The table lists substitution energy, maximum gap near the Fermi level and change in volume per atom for 9 point defects in crystals that contain sulfur, all computed with r2SCAN+D3(BJ)-ATM in the unnamed code.

```
crystal    crystal structure                      defect  substitution energy (eV)  max. gap near the Fermi level (eV)  change in volume (%)
AlAgS2                  P3m1  Sc-doped, cell of 36 atoms                     −2.06                               2.273                  1.48
W2SeS3                  P3m1   P-doped, cell of 24 atoms                      1.83                               0.847                 −0.90
In4CdP4S                 R3m  Al-doped, cell of 40 atoms                     −0.63                               1.073                 −1.19
Cu2AgPS4              Pmn2_1  Se-doped, cell of 32 atoms                      0.48                               1.480                  1.13
MoS2                     R3m  Sb-doped, cell of 48 atoms                      2.56                               0.901                  0.40
ZrTiSe2S2               P3m1  Br-doped, cell of 24 atoms                     −0.20                               0.316                  1.66
ZnS              zinc blende  Mg-doped, cell of 32 atoms                     −1.26                               2.820                  0.94
HfS2               CdI2 type  Ga-doped, cell of 27 atoms                      5.10                               0.987                 −2.50
Sb2AsS2                 C2/m   C-doped, cell of 30 atoms                      3.21                               0.291                 −1.81
```

Br-doped ZrTiSe2S2 has the largest change in volume per atom (1.66 %), Ga-doped HfS2 the smallest (−2.50 %). Where the change in volume per atom is larger, the substitution energy is mostly lower.

Se-doped Cu2AgPS4 and Al-doped In4CdP4S go against this: Se-doped Cu2AgPS4 has the larger change in volume per atom (1.13 % vs −1.19 %), yet its substitution energy is higher (0.48 eV vs −0.63 eV). A further case is Br-doped ZrTiSe2S2, whose change in volume per atom of 1.66 % is larger than the 0.94 % of Mg-doped ZnS, even though its substitution energy of −0.20 eV is higher than the −1.26 eV of Mg-doped ZnS. Defect energies here are for neutral defects, with atoms exchanged with the pure elements.